# Change in volume per atom, density of states near the Fermi level and substitution energy of point defects in crystals that contain silicon

For 6 point defects in crystals that contain silicon I ran SG4 calculations in VASP 6.6.1 to get the change in volume per atom, density of states near the Fermi level and substitution energy. The values are in the table.

```
crystal,crystal structure,defect,change in volume (%),DOS within 0.4 eV of the Fermi level (states/eV per atom),substitution energy (eV)
FeSi,CsCl type,"Ge-doped, cell of 32 atoms",0.840,0.50,1.266
WSi2,I4/mmm,"Ce-doped, cell of 27 atoms",4.664,0.35,3.716
Si7Ge,R-3m,"Mg-doped, cell of 32 atoms",2.014,0.49,0.335
NiSi,P2_13,"C-doped, cell of 32 atoms",-1.654,0.34,3.994
ZrNi2Si2,I4/mmm,"Ti-doped, cell of 25 atoms",-1.063,0.63,1.091
Nb3Si,Pm-3n,"Ta-doped, cell of 32 atoms",0.049,1.06,0.154
```

I see a tendency for the substitution energy to be lower where the density of states near the Fermi level is higher. Ge-doped FeSi and Mg-doped Si7Ge do not fit the trend: density of states near the Fermi level 0.50 states/eV per atom against 0.49 states/eV per atom, yet substitution energy 1.266 eV against 0.335 eV, so the substitution energy of Ge-doped FeSi is higher. The substitution energy runs from 0.154 eV for Ta-doped Nb3Si up to 3.994 eV for C-doped NiSi.

These are neutral defects, and their energies assume atoms are exchanged with the pure elements.